### Table: surface energy and work function of films with (0001) faces

Using Quantum ESPRESSO at the PBEsol level, we calculated the surface energy and work function of 13 films with (0001) faces. The values are listed below.

| crystal | crystal structure | film | surface energy (J/m²) | work function (eV) |
|---|---|---|---|---|
| Pb(0001) | hcp | 8.8 Å | 0.481 | 4.2 |
| Co(0001) | hcp | 7.9 Å | 2.509 | 5.1 |
| Al2Sn(0001) | P6_222 | 13.0 Å | 0.555 | 4.0 |
| Mg2Au3(0001) | P-3m1 | 16.8 Å | 0.783 | 3.5 |
| In(0001) | P6_3/mmc | 5.4 Å | 0.441 | 4.1 |
| Mg(0001) | hcp | 5.2 Å | 0.676 | 3.8 |
| Ru(0001) | hcp | 12.7 Å | 2.973 | 5.2 |
| Al3Ni2(0001) | P-3m1 | 4.9 Å | 1.812 | 4.4 |
| Ni(0001) | hcp | 22.1 Å | 2.242 | 5.2 |
| Cu(0001) | P6_3/mmc | 4.1 Å | 1.616 | 4.9 |
| Te(0001) | P3_121 | 4.0 Å | 0.645 | 4.1 |
| Ti3Sn(0001) | P6_3/mmc | 9.4 Å | 1.740 | 4.4 |
| CoNi2(0001) | P-3m1 | 6.0 Å | 2.203 | 5.0 |

If the crystals are compared in pairs, the one with the higher surface energy usually also has the larger work function. Compare Mg2Au3(0001) with Pb(0001): Mg2Au3(0001) has the higher surface energy (0.783 J/m² against 0.481 J/m²) but the smaller work function (3.5 eV against 4.2 eV). Of the crystals in the table, Ru(0001) has the highest surface energy (2.973 J/m²) and In(0001) the lowest surface energy (0.441 J/m²). Of the crystals in the table, 3 contain nickel. Their mean surface energy is 2.086 J/m², whereas that of the rest is 1.242 J/m².